Each row is one of 13 point defects in crystals that contain silicon. The columns give the distance to the site's neighbours and change in volume per atom. These are calculated values (HSE12, the unnamed code).

```
crystal    crystal structure                      defect  mean distance to neighbours (Å)  change in volume (%)
NiSi                   P2_13  Sn-doped, cell of 32 atoms                             2.54                 2.914
RuSi               CsCl type  Sb-doped, cell of 32 atoms                             2.59                 2.506
Hf3Si2                P4/mbm  Sb-doped, cell of 30 atoms                             2.84                 1.635
Sc2AlSi2              P4/mbm  Cd-doped, cell of 30 atoms                             2.68                 1.182
Hf2Ni2Si3               Cmcm  As-doped, cell of 28 atoms                             2.39                 0.608
TiTa2Si2              P4/mbm  Ge-doped, cell of 30 atoms                             2.62                 0.461
TiCoSi                 P-62m  Fe-doped, cell of 27 atoms                             2.59                 0.114
AlCo2Si2               P-3m1  Ge-doped, cell of 45 atoms                             2.31                 0.074
Si2Ge9C                 P3m1   P-doped, cell of 36 atoms                             2.38                 0.037
WSi2                  I4/mmm  Fe-doped, cell of 27 atoms                             2.58                -0.539
Mo5Si3                I4/mcm                        5% V                             2.48                -0.668
Zr5Si3              P6_3/mcm  Nb-doped, cell of 32 atoms                             2.76                -0.871
BaSi2                 P6/mmm  Ca-doped, cell of 36 atoms                             3.40                -1.209
```

Sn-doped NiSi has the largest change in volume per atom in the table, with 2.914 %. Ca-doped BaSi2 has the smallest change in volume per atom, with -1.209 %. Knowing the change in volume per atom of a crystal in this table does not help you guess its distance to the site's neighbours.